# Calculated longitudinal speed of sound, elastic constant C11, elastic constant C44 and density for crystals of space group P3m1

Below you will find 7 crystals of space group P3m1, each with its longitudinal speed of sound, elastic constant C11, elastic constant C44 and density as calculated in GPAW with LDA.

```json
[
  {"crystal": "Al3AsP2", "longitudinal speed of sound (km/s)": 7.09, "C11 (GPa)": 154, "C44 (GPa)": 39.7, "density (g/cm³)": 2.9},
  {"crystal": "B2PN", "longitudinal speed of sound (km/s)": 12.34, "C11 (GPa)": 475, "C44 (GPa)": 173.6, "density (g/cm³)": 3.2},
  {"crystal": "GaAlP2", "longitudinal speed of sound (km/s)": 6.90, "C11 (GPa)": 163, "C44 (GPa)": 39.0, "density (g/cm³)": 3.3},
  {"crystal": "AlGaSbAs", "longitudinal speed of sound (km/s)": 4.82, "C11 (GPa)": 120, "C44 (GPa)": 28.2, "density (g/cm³)": 4.9},
  {"crystal": "ScAlGaN3", "longitudinal speed of sound (km/s)": 9.41, "C11 (GPa)": 512, "C44 (GPa)": 143.8, "density (g/cm³)": 5.4},
  {"crystal": "AlTlAsP", "longitudinal speed of sound (km/s)": 4.33, "C11 (GPa)": 110, "C44 (GPa)": 25.3, "density (g/cm³)": 5.8},
  {"crystal": "MgHg2Te3", "longitudinal speed of sound (km/s)": 3.02, "C11 (GPa)": 68, "C44 (GPa)": 11.4, "density (g/cm³)": 6.8}
]
```

The density ranges from 2.9 g/cm³ for Al3AsP2 up to 6.8 g/cm³ for MgHg2Te3. There is a tendency for a higher longitudinal speed of sound to go with a lower density. It is a tendency, not a strict rule. An example that does not fit is ScAlGaN3, whose longitudinal speed of sound of 9.41 km/s is higher than the 6.90 km/s of GaAlP2, while its density, at 5.4 g/cm³, is higher than the 3.3 g/cm³ of GaAlP2. Averaged over the 4 crystals that contain phosphorus, the density is 3.8 g/cm³. For the remaining crystals the mean is 5.7 g/cm³.